The following table reports calculated density and lattice parameter a for 6 crystals of the Cu3Au type. The calculations were made with PBEsol+D3(BJ), and VASP 6.6.1 was used throughout. The column of mean atomic mass is derived from the chemical formulae rather than from the calculations.

```
crystal,density (g/cm³),a (Å),mean atomic mass (u)
Fe3Ge,8.9,3.552,60.0
HfRu3,13.8,3.865,120.4
ScAl3,3.2,4.021,31.5
Hf3Au,16.0,4.234,183.1
In3Bi,8.8,4.716,138.4
BaPb3,10.5,4.940,189.7
```

The lattice parameter a ranges from 3.552 Å for Fe3Ge to 4.940 Å for BaPb3. Crystals with a higher mean atomic mass tend, on the whole, to have a larger lattice parameter a as well. An exception is found in Fe3Ge and ScAl3. The mean atomic mass of Fe3Ge is higher (60.0 u against 31.5 u), but its lattice parameter a, at 3.552 Å, is smaller than that of ScAl3, at 4.021 Å.